## Results for crystals that contain magnesium: band gaps

Runs in the unnamed code with HSE06 gave the band gaps of the 17 crystals that contain magnesium listed in the table. Geometry: relaxed with PBE prior to the calculations recorded here. The mean atomic mass was added from the formula and did not come from the calculations.

| crystal | structure | mean atomic mass (u) | band gap (eV) |
|---|---|---|---|
| Mg4SiSn3P8 | P3m1 | 45.6 | 0.18 |
| MgCd2SnO4 | P4mm | 54.0 | 0.98 |
| MgTe | rock salt | 76.0 | 1.05 |
| Mg2Cd4Se5S | P3m1 | 77.1 | 1.89 |
| Mg2Zn3CdSe5S | P3m1 | 65.3 | 2.13 |
| Mg4TeSe3 | R3m | 57.7 | 2.37 |
| Mg2Zn4Se5S | P3m1 | 61.4 | 2.56 |
| MgAlInS4 | Imma | 42.0 | 2.59 |
| Mg3CdO4 | P3m1 | 31.2 | 2.59 |
| MgZnSe2 | P3m1 | 61.9 | 2.62 |
| Mg3Cd2O5 | Immm | 37.8 | 2.68 |
| Mg2Zn3CdO6 | C2 | 37.8 | 2.69 |
| MgZn3O4 | Pm-3m | 35.6 | 2.77 |
| Mg3Zn4CdO8 | Pm | 35.9 | 2.82 |
| MgMnS2 | P-4m2 | 35.8 | 3.97 |
| Mg4SiGeO8 | I-4 | 23.3 | 5.33 |
| Li6MgO4 | P6_3mc | 11.8 | 5.92 |

Crystals with a larger band gap mostly had a lower mean atomic mass. One case ran the other way: Mg2Zn3CdSe5S, with the larger band gap (2.13 eV against 0.18 eV for Mg4SiSn3P8), had a mean atomic mass of 65.3 u, higher than the 45.6 u of Mg4SiSn3P8.